Electron affinity, ionisation energy and minimum direct gap of films with (11-20) faces that contain germanium

Using CP2K and PBE, we calculated the electron affinity, ionisation energy and minimum direct gap of 8 films with (11-20) faces that contain germanium, and the table that follows lists them for each crystal. The crystal structures used here had been relaxed beforehand with PBEsol.

```
crystal              crystal structure                    film  electron affinity (eV)  ionisation energy (eV)  minimum direct gap (eV)
SiGe(11-20)                       P3m1         7.9 Å, H-capped                     3.1                   4.311                    1.246
SiGe2(11-20)                      P3m1         7.9 Å, H-capped                     3.3                   4.524                    1.220
Mg3Zn5Ge2O10(11-20)                  –  8 Å, Ge at the surface                     3.5                   5.734                    2.332
GeSn2Te2S(11-20)                  P3m1                   8.4 Å                     3.9                   4.553                    0.793
Ge(11-20)                          R-3        11.1 Å, H-capped                     4.0                   4.317                    0.382
SiGe5C2(11-20)                    P3m1                   3.6 Å                     4.1                   4.571                    0.457
Si2GeC(11-20)                     P3m1                   3.4 Å                     4.3                   4.890                    0.585
ZnGeN2(11-20)                     P3m1                   6.4 Å                     4.8                   5.375                    0.526
```

There is a general tendency in the table for the minimum direct gap to decrease as the electron affinity increases. Not every pair follows the trend. Compare Si2GeC(11-20) and Ge(11-20): the electron affinity is 4.3 eV for Si2GeC(11-20) and 4.0 eV for Ge(11-20), while the minimum direct gap is 0.585 eV and 0.382 eV, so here the minimum direct gap is larger for the crystal whose electron affinity is larger. Of all the crystals here, Mg3Zn5Ge2O10(11-20) has the largest minimum direct gap (2.332 eV), while Ge(11-20) has the smallest (0.382 eV).